Table of distance to the site's neighbours and change in volume per atom for point defects in crystals that contain tellurium

For each of the 14 point defects in crystals that contain tellurium below, the distance to the site's neighbours and change in volume per atom were calculated with r2SCAN+rVV10, using the unnamed code.

```
crystal,crystal structure,defect,mean distance to neighbours (Å),change in volume (%)
Mo2Te3S,Cm,16.7% P,2.4085,-5.576
WMoTe2S2,P-6m2,"Re-doped, −1.6% biaxial strain in the (0001) plane, cell of 24 atoms",2.4103,-0.331
HgTe,zinc blende,"Ni-doped, cell of 32 atoms",2.5140,-2.524
WMo3Te4S4,P3m1,"Re-doped, cell of 36 atoms",2.5441,-0.146
MoTe2,P6_3/mmc,25% Se,2.5595,-5.306
ZnTe,zinc blende,"Ir-doped, cell of 32 atoms",2.6117,-0.220
WTe2,P6_3/mmc,"Cr-doped, cell of 24 atoms",2.6493,-0.601
GaInTe2,I4/mcm,"Mg-doped, cell of 32 atoms",2.7866,-1.512
LiGaTe2,R3m,7.69% Hg,2.8405,1.115
GeSb2Te4,R3m,25% Mg,2.8485,0.007
SnSb2Te4,R-3m,"Al-doped, cell of 28 atoms",2.9423,-2.102
Ge2As2Te5,P-3m1,25% Sb,3.0544,2.415
Sb4Te3Se3,C2/m,16.7% Cl,3.0973,1.230
AgAuTe4,P2/c,"Pb-doped, cell of 24 atoms",3.1486,1.676
```

The change in volume per atom ranges from -5.576 % for Mo2Te3S with 16.7% P to 2.415 % for Ge2As2Te5 with 25% Sb. The distance to the site's neighbours and the change in volume per atom tend to go up and down together across the table. Re-doped WMo3Te4S4 does not follow this pattern: its change in volume per atom is larger than that of Al-doped SnSb2Te4 (-0.146 % against -2.102 %), yet its distance to the site's neighbours is smaller (2.5441 Å against 2.9423 Å). The 4 crystals that contain molybdenum have a mean change in volume per atom of -2.840 %. For the remainder the mean is -0.052 %.